This memo covers 8 crystals of space group P-3m1 that contain nitrogen. Their elastic constant C12, lattice parameter a and longitudinal speed of sound come from MACE-MPA-0 calculations run in MACE and are given in the table that follows.

```
crystal  C12 (GPa)  a (Å)  longitudinal speed of sound (km/s)
GdY2N3       82.74   3.49                               6.731
Sc2InN3     116.73   3.26                               7.486
TiNb2N3     198.79   3.05                               7.846
Y2ScN3       85.94   3.39                               8.104
WMo3N4      315.61   2.83                               8.127
Sc2GaN3     130.07   3.16                               8.325
NbVN2       232.60   2.88                               8.402
Sc2AlN3     131.41   3.11                               9.824
```

The highest elastic constant C12 in the table belongs to WMo3N4, and the lowest elastic constant C12 belongs to GdY2N3. If you order the rows by lattice parameter a, the elastic constant C12 column comes out in reverse order, without a single exception. The 4 crystals that contain scandium have a mean elastic constant C12 of 116.04 GPa. The others average 207.44 GPa.